For 10 crystals of space group P3_221 I computed the density and volume per atom with MACE-MPA-0. The calculations were carried out in MACE, and the table summarizes the results. I obtained the mean atomic mass from the chemical formula alone, not from the calculations.

| crystal | density (g/cm³) | mean atomic mass (u) | volume per atom (Å³) |
|---|---|---|---|
| CO2 | 3.30 | 14.67 | 7.38 |
| AlNO4 | 2.83 | 17.50 | 10.27 |
| SiO2 | 2.49 | 20.03 | 13.37 |
| GeO2 | 4.03 | 34.88 | 14.37 |
| AlBiO4 | 5.13 | 49.99 | 16.17 |
| TiO2 | 2.24 | 26.62 | 19.72 |
| HfO2 | 5.08 | 70.16 | 22.92 |
| SiSe2 | 3.91 | 62.01 | 26.33 |
| HgSe | 7.95 | 139.78 | 29.21 |
| HgTe | 8.16 | 164.09 | 33.38 |

On the whole, the mean atomic mass rises with the volume per atom: where the volume per atom is larger, the mean atomic mass is mostly higher too. I find a departure from this tendency in TiO2 and GeO2. The volume per atom is 19.72 Å³ for TiO2 and 14.37 Å³ for GeO2, so it is larger for TiO2, yet the mean atomic mass of TiO2, 26.62 u, is lower than the 34.88 u of GeO2.